# Table of elastic constant C33, bulk modulus and elastic constant C13 for crystals of four elements

The following elastic constant C33, bulk modulus and elastic constant C13 of 7 crystals of four elements were calculated with SIESTA at the PBE+D3(BJ) level.

| crystal | C33 (GPa) | bulk modulus (GPa) | C13 (GPa) |
|---|---|---|---|
| AlGaIn2O6 (P-6m2) | 274 | 172.5 | 120.99 |
| Ba2InSbO6 (P4/mmm) | 212 | 119.1 | 58.39 |
| ZnCdHgS3 (P3m1) | 108 | 62.2 | 46.40 |
| KPb2PCl2 (P-6m2) | 68 | 34.2 | 22.97 |
| KSr2AsBr2 (P-6m2) | 55 | 26.9 | 12.31 |
| RbLuAsI (R3m) | 54 | 31.0 | 17.54 |
| LuTlPI (R3m) | 35 | 27.5 | 12.60 |

The bulk modulus ranges from 26.9 GPa for KSr2AsBr2 to 172.5 GPa for AlGaIn2O6. Sorted by bulk modulus, the crystals stand in exactly the same order as sorted by elastic constant C13.

These results do not tell whether each crystal can be prepared, and some of the structures exist only on paper.